For 12 films that contain manganese, we calculated the net spin moment per atom and density of states near the Fermi level with PBEsol as implemented in Quantum ESPRESSO.

```
crystal         crystal structure                     film  net moment per atom (μB)  DOS within 0.2 eV of the Fermi level (states/eV per atom)
MnZnO2(11-20)               P-6m2                    7.1 Å                       1.2                                                       0.14
NbMnO4(100)                 I-4m2                    7.8 Å                       0.7                                                       0.19
MnZnSe2(10-10)              P-3m1                    9.8 Å                       1.2                                                       0.26
MnNiSb(110)          half-Heusler                    6.2 Å                       1.3                                                       0.40
MnBe3(111)             Cu3Au type                    5.6 Å                       0.2                                                       0.67
MnCo2Si(110)              Heusler                    7.9 Å                       1.1                                                       0.71
Mn4P3Te(100)                    –  10 Å, Te at the surface                       1.0                                                       0.74
CaMnSn(100)                P4/nmm                    6.7 Å                       1.2                                                       0.80
Mn2AlW(110)               Heusler                    6.2 Å                       0.7                                                       0.87
MnCoSi(001)                  Pnma                    6.8 Å                       1.2                                                       0.87
LaMnSi(100)                P4/nmm                    6.0 Å                       0.5                                                       0.97
MnFeNi2(001)                    –   9 Å, Mn at the surface                       1.8                                                       1.00
```

The net spin moment per atom is largest for MnFeNi2(001) and smallest for MnBe3(111). For these crystals, knowing the density of states near the Fermi level says little about the net spin moment per atom.